# Crystals that contain sulfur: calculated band gap, volume per atom and formation energy

Using optB88-vdW in SIESTA 5.4.2, we computed the band gap, volume per atom and formation energy of 9 crystals that contain sulfur. The table summarizes what came out.

```
crystal            band gap (eV)  volume per atom (Å³)  formation energy (eV/atom)
Hg3TeS2 (P3m1)             0.000                  28.7                     −0.3421
ZrSnTe2S2 (P-6m2)          0.000                  27.2                     −0.5482
Ga3InSe2S2 (P3m1)          0.655                  25.5                     −0.6707
Zn2CdHgS4 (P3m1)           0.628                  23.4                     −0.7622
ZrTiSe3S3 (Pm)             0.417                  22.0                     −1.1789
KTa2AgS6 (Cmmm)            0.000                  21.1                     −1.0526
MoSnS4 (P-6m2)             0.000                  20.5                     −0.6764
Ti3ReSe3S5 (P3m1)          0.000                  20.2                     −1.1474
Li8SO3 (Pm-3m)             3.354                  10.3                     −1.8324
```

In most rows, a higher formation energy is paired with a larger volume per atom. Treat this as a tendency, not a rule. MoSnS4 and ZrTiSe3S3 go against this tendency. The formation energy of MoSnS4 (−0.6764 eV/atom) is higher than that of ZrTiSe3S3 (−1.1789 eV/atom), yet its volume per atom (20.5 Å³) is smaller than the volume per atom of ZrTiSe3S3 (22.0 Å³).